### Table of density of states near the Fermi level and work function for films with (100) faces

With GPAW, the density of states near the Fermi level and work function were computed at the PW91 level for 9 films with (100) faces, which are collected in the following table. The geometries are those obtained from an earlier relaxation with PBEsol.

| crystal | crystal structure | film | DOS within 0.2 eV of the Fermi level (states/eV per atom) | work function (eV) |
|---|---|---|---|---|
| NbMo(100) | Cmmm | 12.8 Å | 1.0 | 3.783 |
| CaLi2(100) | I4/mmm | 5.7 Å | 0.9 | 2.806 |
| RuPb2(100) | rutile | 10.1 Å | 0.7 | 3.922 |
| NbGeSb(100) | P4/nmm | 9.2 Å | 0.7 | 4.379 |
| MoSiGe(100) | I4mm | 11.4 Å | 0.6 | 4.718 |
| CaGa(100) | Cmcm | 7.9 Å | 0.6 | 3.008 |
| V5S2O8(100) | – | 11 Å, S at the surface | 0.5 | 5.872 |
| Mo2SeO3(100) | – | 9 Å, Se at the surface | 0.4 | 4.965 |
| PtSi(100) | Pnma | 11.1 Å | 0.3 | 5.009 |

Among the listed crystals, the density of states near the Fermi level of NbMo(100) is highest and that of PtSi(100) is lowest, with 1.0 states/eV per atom and 0.3 states/eV per atom respectively. The work function and the density of states near the Fermi level largely run in opposite directions: the higher the density of states near the Fermi level, the smaller the work function in most cases. Against this tendency, the work function of RuPb2(100) (3.922 eV) is larger than that of CaGa(100) (3.008 eV), even though the density of states near the Fermi level of RuPb2(100) (0.7 states/eV per atom) is higher than that of CaGa(100) (0.6 states/eV per atom).